### Table of minimum optical phonon frequency, maximum zone-centre phonon frequency without LO shift and mean nearest-neighbour distance for crystals of space group P4/nmm

The following table gives minimum optical phonon frequency, maximum zone-centre phonon frequency without LO shift and mean nearest-neighbour distance for 16 crystals of space group P4/nmm. Each value is a calculated one. The method is r2SCAN, and the program is the unnamed code.

\begin{tabular}{lrrr}
\hline
crystal & min. optical phonon at Γ (cm⁻¹) & max. phonon at Γ, no LO shift (cm⁻¹) & mean nearest-neighbour distance (Å) \\
\hline
LiFeP & 246.6 & 420.8 & 2.3348 \\
MoSiGe & 155.0 & 402.3 & 2.5939 \\
NbCrN & 142.0 & 569.0 & 2.0743 \\
HfAg & 118.1 & 165.1 & 2.8798 \\
TaCrN & 111.0 & 588.0 & 2.1018 \\
LaFeSi & 95.0 & 384.4 & 2.5410 \\
PtRu & 89.9 & 241.6 & 2.6509 \\
LaGaRu & 75.5 & 228.8 & 2.7038 \\
ZrGeTe & 68.0 & 241.4 & 2.8680 \\
CaLiBi & 59.5 & 355.3 & 3.0228 \\
ThSb2 & 48.2 & 138.0 & 3.1919 \\
PbClF & 42.8 & 293.2 & 2.7192 \\
SrCuSeF & 40.8 & 305.1 & 2.4939 \\
LaZnSbSe & 40.5 & 184.5 & 2.8510 \\
BaCdBiF & 35.0 & 213.6 & 2.8518 \\
NaAuTe & -51.5 & 150.4 & 3.0082 \\
\hline
\end{tabular}

In this table, the mean nearest-neighbour distance of ThSb2 is the largest, at 3.1919 Å. That of NbCrN is the smallest, at 2.0743 Å. The mean nearest-neighbour distance tends to fall as the maximum zone-centre phonon frequency without LO shift rises. When the maximum zone-centre phonon frequency without LO shift is higher, the mean nearest-neighbour distance is mostly smaller. An exception is CaLiBi. Its maximum zone-centre phonon frequency without LO shift of 355.3 cm⁻¹ is higher than the 228.8 cm⁻¹ of LaGaRu. Its mean nearest-neighbour distance of 3.0228 Å is larger than the 2.7038 Å of LaGaRu. In the table, a negative frequency stands for an imaginary one. An imaginary frequency means the structure is not stable in this form.